I ran PET-MAD-S 1.6 calculations in UPET 0.3.1 for 14 crystals of four elements. The table gives their density, mean nearest-neighbour distance and bulk modulus.

```
crystal      structure  density (g/cm³)  mean nearest-neighbour distance (Å)  bulk modulus (GPa)
CsRbClF         P4/mmm              3.3                               3.1287                  18
HfGaN2F          P-6m2              8.2                               1.9613                 187
AlIn4Sb2P3         R3m              4.9                               2.5821                  56
Al2Ga2SbAs3       Amm2              4.6                               2.4860                  63
YSc3GaN5           R3m              5.2                               2.2404                 191
Zn3Cd2SeS4         R3m              4.6                               2.4066                  64
CaCdPF          P4/nmm              4.5                               2.5257                  62
Zr2WMo3N6           Cm              9.4                               2.1758                 261
LaAl2GaSb4          Cm              5.1                               2.7098                  43
Nb2VCN2         I4/mmm              7.3                               2.1006                 254
Al3AsPN           P3m1              3.2                               2.1482                  95
Ti4AlSiN2        P-6m2              4.5                               2.2463                 154
InCuSeS            R3m              5.3                               2.4138                  56
AlGa2InSb4          Cm              5.2                               2.6831                  47
```

For bulk modulus, Zr2WMo3N6 is at the top with 261 GPa. CsRbClF is at the bottom with 18 GPa. Crystals with a larger mean nearest-neighbour distance mostly have a lower bulk modulus. It is a tendency, not a strict rule. Against this, Zr2WMo3N6 has a larger mean nearest-neighbour distance than HfGaN2F (2.1758 Å against 1.9613 Å). Its bulk modulus, 261 GPa, is higher than that of HfGaN2F, 187 GPa. With 2.1758 Å and 2.1482 Å, Zr2WMo3N6 and Al3AsPN are close in mean nearest-neighbour distance. In bulk modulus they are not, at 261 GPa against 95 GPa.

One limit applies to the whole list. The calculations do not show whether the crystals can be made, and some are only on paper.